I calculated the band gap on the k-point mesh and maximum atomic spin moment for 13 crystals that contain calcium with r2SCAN, using VASP 6.6.1, and put the results in the table below. Before these calculations, the structures had been relaxed with PBE+U, which is another method. Zero stands for any gap under 0.1 eV. The mean atomic mass doesn't come out of the calculations at all. It is fixed by the formula.

```json
[
  {"crystal": "CaVAgO4 (Cmcm)", "gap on the k-point mesh (eV)": 2.2, "max. spin moment of an atom (μB)": 0.00, "mean atomic mass (u)": 37.6},
  {"crystal": "Ca2LiCo3O6 (Fmmm)", "gap on the k-point mesh (eV)": 0.7, "max. spin moment of an atom (μB)": 1.28, "mean atomic mass (u)": 30.0},
  {"crystal": "Ca2Ni3O5 (Immm)", "gap on the k-point mesh (eV)": 0.0, "max. spin moment of an atom (μB)": 1.58, "mean atomic mass (u)": 33.6},
  {"crystal": "CaNi3Pt4O12 (Im-3)", "gap on the k-point mesh (eV)": 0.3, "max. spin moment of an atom (μB)": 1.63, "mean atomic mass (u)": 59.4},
  {"crystal": "Ca2MgCr2O7 (Cmc2_1)", "gap on the k-point mesh (eV)": 0.3, "max. spin moment of an atom (μB)": 2.08, "mean atomic mass (u)": 26.7},
  {"crystal": "Ca2CoReO6 (P2_1/c)", "gap on the k-point mesh (eV)": 0.0, "max. spin moment of an atom (μB)": 2.52, "mean atomic mass (u)": 42.1},
  {"crystal": "Ca2YCr3O8 (P4/mmm)", "gap on the k-point mesh (eV)": 0.0, "max. spin moment of an atom (μB)": 2.70, "mean atomic mass (u)": 32.4},
  {"crystal": "Ca4Cr6MoO16 (Fmm2)", "gap on the k-point mesh (eV)": 0.6, "max. spin moment of an atom (μB)": 2.75, "mean atomic mass (u)": 30.5},
  {"crystal": "Ca3TiCo2O8 (P2_1)", "gap on the k-point mesh (eV)": 0.1, "max. spin moment of an atom (μB)": 3.01, "mean atomic mass (u)": 29.6},
  {"crystal": "Ca3Co2Si4O14 (Cm)", "gap on the k-point mesh (eV)": 1.0, "max. spin moment of an atom (μB)": 3.03, "mean atomic mass (u)": 25.0},
  {"crystal": "Ca4V3MnO13 (R3m)", "gap on the k-point mesh (eV)": 0.0, "max. spin moment of an atom (μB)": 3.27, "mean atomic mass (u)": 27.4},
  {"crystal": "Ca6FeCo3O12 (R32)", "gap on the k-point mesh (eV)": 1.2, "max. spin moment of an atom (μB)": 4.01, "mean atomic mass (u)": 30.2},
  {"crystal": "Ca4Mn2Fe7O17 (P1)", "gap on the k-point mesh (eV)": 0.0, "max. spin moment of an atom (μB)": 4.12, "mean atomic mass (u)": 31.1}
]
```

Comparing the maximum atomic spin moment with the band gap on the k-point mesh across the table, there is no clear pattern.